The values in the table are computed ones: the net spin moments per atom of 15 crystals that contain manganese, from r2SCAN runs in VASP. The crystal structures were relaxed beforehand with PBEsol, a different method from the one used for these values. We list the mean atomic mass as well, but it is fixed by the formula and not computed in these runs.

```
crystal       structure  net moment per atom (μB)  mean atomic mass (u)
MnTe           wurtzite                      2.50                    91
MnFe6              C2/m                      2.09                    56
Mn3NiN            Pm-3m                      1.98                    48
MnRu3              R-3m                      1.49                    90
Mn2AsP            P-6m2                      1.40                    54
LaMn2Ni3         P6/mmm                      1.36                    71
MnFe2Ni7Pd2        Pmm2                      1.30                    66
MnFeCoNi9          P4mm                      1.23                    58
TaMnGa2            Cmmm                      0.81                    94
KNaMn2Fe2As4       Cmm2                      0.79                    58
MnIn2AgSeS3          Cm                      0.54                    71
MnW2B2           P4/mbm                      0.49                    89
Rb2MnF6           Fm-3m                      0.33                    38
MnFeAs           P4/nmm                      0.00                    62
MnTe          NiAs type                      0.00                    91
```

We looked for a trend between the mean atomic mass and the net spin moment per atom here and found none worth stating. A similar mean atomic mass does not mean a similar net spin moment per atom. MnTe (wurtzite) and MnRu3 have 91 u and 90 u for the mean atomic mass, but 2.50 μB and 1.49 μB for the net spin moment per atom.